Computed bulk moduli for a set of crystals of two elements

Calculated values (r2SCAN+D4, the unnamed code) of the bulk moduli are tabulated for 15 crystals of two elements. Mean atomic masses are taken from the formulas, not from the calculations.

```
crystal     structure  mean atomic mass (u)  bulk modulus (GPa)
IrO2           rutile                 74.74                 296
TiAs         P6_3/mmc                 61.39                 129
AlCl3            C2/m                 33.33                  17
ZrSi2            Cmcm                 49.13                 130
RuAl        CsCl type                 64.03                 225
YB6         CaB6 type                 21.97                 181
ZrN         rock salt                 52.62                 265
Be3N2            Ia-3                 11.01                 229
Na2Te    antifluorite                 57.86                  21
HfO2         fluorite                 70.16                 273
AuAl2        fluorite                 83.64                 121
CoGa        CsCl type                 64.33                 208
PtAs2          pyrite                114.97                 157
Na2S     antifluorite                 26.01                  31
TiB2        AlB2 type                 23.16                 263
```

No clear relation between the bulk modulus and the mean atomic mass is seen in this table. RuAl (bulk modulus 225 GPa, mean atomic mass 64.03 u) and Be3N2 (bulk modulus 229 GPa, mean atomic mass 11.01 u) match in the one property but not in the other.